We calculated the minimum direct gaps of 8 crystals of three elements with LDA, using FLEUR, and collected the results in the table. The crystal structures were relaxed beforehand with another method, PBEsol. The formula alone determines the mean atomic mass, so that column is not a result of the calculations.

```
crystal            mean atomic mass (u)  minimum direct gap (eV)
LaYS3 (P3m1)                      64.80                    2.001
SrTiO3 (Amm2)                     36.70                    2.221
BaGa2As2 (P2_1/c)                 85.32                    1.256
BaCaF4 (R-3m)                     42.23                    6.457
KLiS (P4/nmm)                     26.03                    3.014
Ga6PN5 (P31m)                     43.28                    1.317
LaSCl (P4/nmm)                    68.81                    0.862
ZnGa2O4 (spinel)                  38.40                    2.686
```

BaCaF4 has the largest minimum direct gap, 6.457 eV, and LaSCl the smallest, 0.862 eV. Compare the minimum direct gap and mean atomic mass columns: a larger minimum direct gap tends to go with a lower mean atomic mass. One pair that goes against it is BaCaF4 (minimum direct gap 6.457 eV, mean atomic mass 42.23 u) and SrTiO3 (minimum direct gap 2.221 eV, mean atomic mass 36.70 u). BaCaF4 has the larger minimum direct gap, yet its mean atomic mass is higher.